The table lists the elastic constant C44 and bulk modulus of 9 crystals of space group R3m, calculated with PW91 in SIESTA 5.4.2.

```
crystal	C44 (GPa)	bulk modulus (GPa)
In2SbP	20.53	45
Mg2SeS	15.06	50
ZnGeN2	58.50	147
MgGeN2	52.42	121
Hg2SeS	11.93	52
TiWCN	160.34	296
Cd2SeS	13.32	51
GaBP2	65.95	100
AlInO3	101.40	177
```

TiWCN has the highest bulk modulus in the table (296 GPa), and In2SbP has the lowest (45 GPa). As a rule, a higher bulk modulus goes with a higher elastic constant C44 in this table. Compare Hg2SeS and In2SbP: the bulk modulus is 52 GPa against 45 GPa, the elastic constant C44 11.93 GPa against 20.53 GPa, so Hg2SeS combines a higher bulk modulus with an elastic constant C44 that is lower. The 3 crystals that contain nitrogen have a mean bulk modulus of 188 GPa, the others one of 79 GPa.